# Table of calculated electron affinity, ionisation energy and band gap: films with (010) faces

The electron affinity, ionisation energy and band gap of 12 films with (010) faces are listed in the table below. All values were calculated with vdW-DF-C09 in SIESTA 5.4.2. The crystal structures had previously been relaxed with PBEsol.

```
crystal          crystal structure    film  electron affinity (eV)  ionisation energy (eV)  band gap (eV)
KCSN(010)                     Pbcm   6.6 Å                     1.6                    5.97           4.37
Li4TaAlO6(010)                Amm2   5.2 Å                     2.1                    5.22           3.12
LiHC2O2(010)                   P-1   4.7 Å                     3.3                    6.13           2.78
Li3Al2GaO6(010)               C2/m   4.3 Å                     3.1                    5.50           2.40
TaNbO5(010)                     Cm   5.8 Å                     3.7                    6.03           2.30
V2CdO6(010)                   C2/m   7.1 Å                     4.7                    7.02           2.29
AlB3PN3(010)                    Cm   5.6 Å                     3.7                    5.38           1.65
Bi4PClO4(010)                 C2/m   3.8 Å                     3.4                    4.24           0.88
Ta2O5(010)                    Pmmn  13.0 Å                     4.6                    5.42           0.82
AlInCu2O4(010)                C2/m   6.1 Å                     4.4                    4.96           0.53
GaIn2As3(010)                   Cc  19.0 Å                     4.4                    4.88           0.52
GaIn2AsP2(010)                Imm2   6.1 Å                     4.4                    4.82           0.42
```

Crystals with a larger band gap tend to have a smaller electron affinity. The tendency does not hold for V2CdO6(010) and AlInCu2O4(010). With a band gap of 2.29 eV, V2CdO6(010) exceeds AlInCu2O4(010) (0.53 eV), but its electron affinity, 4.7 eV, is larger than that of AlInCu2O4(010), 4.4 eV. A further exception is given by Ta2O5(010) and GaIn2As3(010): Ta2O5(010) has the larger band gap (0.82 eV against 0.52 eV), yet its electron affinity of 4.6 eV is larger than that of GaIn2As3(010) (4.4 eV). The electron affinity is largest for V2CdO6(010) (4.7 eV) and smallest for KCSN(010) (1.6 eV). For the remaining crystals the mean electron affinity is 3.4 eV, whereas for the 3 crystals that contain indium it is 4.4 eV.